The table below lists the densities of states near the Fermi level of 21 crystals that contain hafnium, as I calculated them with LDA in SIESTA 5.4.2. The structures used here were relaxed beforehand with r2SCAN. The column with the mean atomic mass is taken from the formula, not from the calculations.

| crystal | structure | DOS within 0.2 eV of the Fermi level (states/eV per atom) | mean atomic mass (u) |
|---|---|---|---|
| HfV2 | cubic Laves | 2.24 | 93 |
| SrHf5 | P2/m | 1.26 | 163 |
| HfV2SiC4 | P3m1 | 0.67 | 45 |
| ZrHf2VN4 | P3m1 | 0.50 | 69 |
| HfW2 | cubic Laves | 0.45 | 182 |
| HfNiGe2 | Pmn2_1 | 0.41 | 96 |
| Hf2SnC | P6_3/mmc | 0.37 | 122 |
| HfTi2CN2 | Imm2 | 0.37 | 52 |
| Zr3HfNbN5 | Imm2 | 0.36 | 62 |
| Hf2SiGe3 | C2 | 0.33 | 100 |
| ZrHfTa2NbC5 | Imm2 | 0.32 | 78 |
| ZrHf3N4 | Pm-3m | 0.31 | 85 |
| HfTi3Si4 | Pm | 0.30 | 54 |
| HfTa3C4 | C2/m | 0.29 | 96 |
| Hf2Nb2CN3 | Pm | 0.28 | 75 |
| Hf3CN2 | Immm | 0.26 | 96 |
| Hf2InC | P6_3/mmc | 0.25 | 121 |
| Hf4BiAsP2 | P-6m2 | 0.22 | 132 |
| SrHfB2C2 | P-3m1 | 0.16 | 52 |
| HfTi3C4 | C2/m | 0.15 | 46 |
| Zr3HfC4 | C2/m | 0.15 | 63 |

Averaged over the 3 crystals that contain vanadium, the density of states near the Fermi level is 1.14 states/eV per atom. For the rest it is 0.35 states/eV per atom. There is no clear tendency linking the mean atomic mass with the density of states near the Fermi level among these crystals.